### Point defects in crystals that contain magnesium compared by change in volume per atom, density of states near the Fermi level and distance to the site's neighbours

The table below lists the calculated change in volume per atom, density of states near the Fermi level and distance to the site's neighbours of 10 point defects in crystals that contain magnesium. All values were obtained with PBEsol in VASP.

| crystal | crystal structure | defect | change in volume (%) | DOS within 0.4 eV of the Fermi level (states/eV per atom) | mean distance to neighbours (Å) |
|---|---|---|---|---|---|
| Mg4VN4 | P-43m | 25% C | 1.6 | 0.014 | 2.1860 |
| Y2MgGe2 | P4/mbm | 12.5% Si | −0.3 | 0.331 | 2.4539 |
| Mg2AsH | P4/mmm | C-doped, cell of 32 atoms | −3.2 | 0.120 | 2.5139 |
| Na4MgAu | I422 | Cd-doped, cell of 24 atoms | −0.6 | 0.381 | 2.7684 |
| MgGaAu | P-62m | 16.7% In | 4.5 | 0.340 | 2.8586 |
| Mg2Ag5 | Immm | 10% Au | −0.8 | 0.279 | 2.9013 |
| Li7Mg | P-6m2 | Zn-doped, cell of 48 atoms | −2.1 | 0.446 | 2.9108 |
| Mg2Cd3Ag3 | P-6m2 | Ga-doped, cell of 24 atoms | −0.7 | 0.277 | 2.9383 |
| MgBi | WC type | In-doped, +1% biaxial strain in the (0001) plane, cell of 36 atoms | 0.3 | 0.522 | 3.0558 |
| Y2Mg | R32 | La-doped, cell of 24 atoms | 0.7 | 1.280 | 3.4433 |

The distance to the site's neighbours and the density of states near the Fermi level tend to rise together: a larger distance to the site's neighbours usually comes with a higher density of states near the Fermi level. Not every pair follows the rule. For Ga-doped Mg2Cd3Ag3 the distance to the site's neighbours is 2.9383 Å and for Cd-doped Na4MgAu it is 2.7684 Å, yet the density of states near the Fermi level of Ga-doped Mg2Cd3Ag3 (0.277 states/eV per atom) is lower than that of Cd-doped Na4MgAu (0.381 states/eV per atom).